## Minimum direct gaps of crystals that contain sulfur

The minimum direct gaps tabulated here were calculated for 13 crystals that contain sulfur. The calculations used DD-RSH-CAM and were run in VASP. Each structure had already been relaxed with r2SCAN+D3(BJ), and these calculations were performed on the resulting geometries. The column for mean atomic mass follows from each formula alone and is independent of the calculations.

| crystal | structure | minimum direct gap (eV) | mean atomic mass (u) |
|---|---|---|---|
| In2SeS | R3m | 1.55 | 85 |
| WTeS | R3m | 1.94 | 114 |
| Ga2SeS | R3m | 2.51 | 63 |
| SnS2 | P6_3mc | 2.65 | 61 |
| HfS2 | CdI2 type | 2.80 | 81 |
| H2C5S2BrN2 | P2_1/c | 2.83 | 20 |
| H5C9SClO | P-1 | 3.08 | 12 |
| PH2C8SF3 | P-1 | 3.26 | 15 |
| H3C3S | P2_1/c | 3.43 | 10 |
| CS2 | Pbcn | 5.30 | 25 |
| CS2 | Pnma | 5.69 | 25 |
| H4CSN2 | Pnma | 6.36 | 10 |
| BeS | P-3m1 | 6.49 | 21 |

The minimum direct gap ranges from 1.55 eV for In2SeS up to 6.49 eV for BeS. Crystals with a higher mean atomic mass tend, on the whole, to have a smaller minimum direct gap. CS2 (Pnma) and H5C9SClO illustrate an exception: the mean atomic mass of CS2 (Pnma) (25 u) is higher than that of H5C9SClO (12 u), but the minimum direct gap of CS2 (Pnma) (5.69 eV) is larger than that of H5C9SClO (3.08 eV).